**Crystals of space group P-42_1m that contain oxygen: computed Young's modulus and minimum optical phonon frequency**

We calculated the Young's modulus and minimum optical phonon frequency of 9 crystals of space group P-42_1m that contain oxygen. The method was SevenNet-0, and the program was SevenNet. The results are in the table.

```
crystal     Young's modulus (GPa)  min. optical phonon at Γ (cm⁻¹)
TiRuO4                     186.31                              102
MgSb2O6                    189.36                               98
PtIrO4                     156.47                              100
Y2Si3P4O3                   75.19                               67
MgAs2O6                    199.01                              109
Y2Si3As4O3                  46.06                               51
HfGeO4                     257.07                              108
TiSiO4                     337.64                              158
MgTa2O6                    204.52                               67
```

Minimum optical phonon frequency and Young's modulus tended to rise together. A higher minimum optical phonon frequency usually came with a higher Young's modulus. TiRuO4 went against this. Its minimum optical phonon frequency was higher than that of MgTa2O6 (102 cm⁻¹ against 67 cm⁻¹). Yet its Young's modulus was lower: 186.31 GPa against 204.52 GPa. Of all the crystals, TiSiO4 reached the highest minimum optical phonon frequency: 158 cm⁻¹. Y2Si3As4O3 had the lowest minimum optical phonon frequency: 51 cm⁻¹.